Computed electron affinity, minimum direct gap and ionisation energy: films with (11-20) faces that contain phosphorus

For 10 films with (11-20) faces that contain phosphorus, the electron affinity, minimum direct gap and ionisation energy were calculated with PBE+D3. The calculations were run in GPAW 26.7.0, and the results are collected in the table. Prior to these calculations, the structures were relaxed with PBEsol.

```json
[
  {"crystal": "AlGa2SbP2(11-20)", "crystal structure": "P3m1", "film": "6.0 Å", "electron affinity (eV)": 4.760, "minimum direct gap (eV)": 0.23, "ionisation energy (eV)": 4.973},
  {"crystal": "AlGa2P3(11-20)", "crystal structure": "P3m1", "film": "5.8 Å", "electron affinity (eV)": 5.006, "minimum direct gap (eV)": 0.60, "ionisation energy (eV)": 5.450},
  {"crystal": "ZnGeAsP(11-20)", "crystal structure": "R3m", "film": "7.8 Å", "electron affinity (eV)": 4.584, "minimum direct gap (eV)": 0.73, "ionisation energy (eV)": 5.006},
  {"crystal": "BeSiP2(11-20)", "crystal structure": "R3m", "film": "7.2 Å", "electron affinity (eV)": 4.815, "minimum direct gap (eV)": 0.93, "ionisation energy (eV)": 5.361},
  {"crystal": "In2SbP(11-20)", "crystal structure": "R3m", "film": "8.8 Å", "electron affinity (eV)": 3.892, "minimum direct gap (eV)": 0.95, "ionisation energy (eV)": 4.840},
  {"crystal": "GaInBP3(11-20)", "crystal structure": "P3m1", "film": "7.5 Å", "electron affinity (eV)": 4.213, "minimum direct gap (eV)": 1.07, "ionisation energy (eV)": 5.122},
  {"crystal": "GaInP2(11-20)", "crystal structure": "P3m1", "film": "6.0 Å", "electron affinity (eV)": 4.423, "minimum direct gap (eV)": 1.41, "ionisation energy (eV)": 5.525},
  {"crystal": "AlP(11-20)", "crystal structure": "wurtzite", "film": "5.8 Å", "electron affinity (eV)": 4.370, "minimum direct gap (eV)": 1.52, "ionisation energy (eV)": 5.674},
  {"crystal": "AlGaInP3(11-20)", "crystal structure": "P3m1", "film": "4.0 Å", "electron affinity (eV)": 3.718, "minimum direct gap (eV)": 2.07, "ionisation energy (eV)": 5.703},
  {"crystal": "GaIn2P3(11-20)", "crystal structure": "P3m1", "film": "4.1 Å", "electron affinity (eV)": 3.509, "minimum direct gap (eV)": 2.10, "ionisation energy (eV)": 5.384}
]
```

Among the listed crystals, the electron affinity is largest for AlGa2P3(11-20), at 5.006 eV, and smallest for GaIn2P3(11-20), at 3.509 eV. Electron affinity and minimum direct gap tend to run in opposite directions: where the electron affinity is larger, the minimum direct gap is mostly smaller. An exception is found for GaInP2(11-20) and In2SbP(11-20): the electron affinity of GaInP2(11-20) is larger (4.423 eV against 3.892 eV), yet its minimum direct gap is larger (1.41 eV against 0.95 eV). Averaged over the 5 crystals that contain indium, the electron affinity is 3.951 eV. For the remaining crystals, the average is 4.707 eV.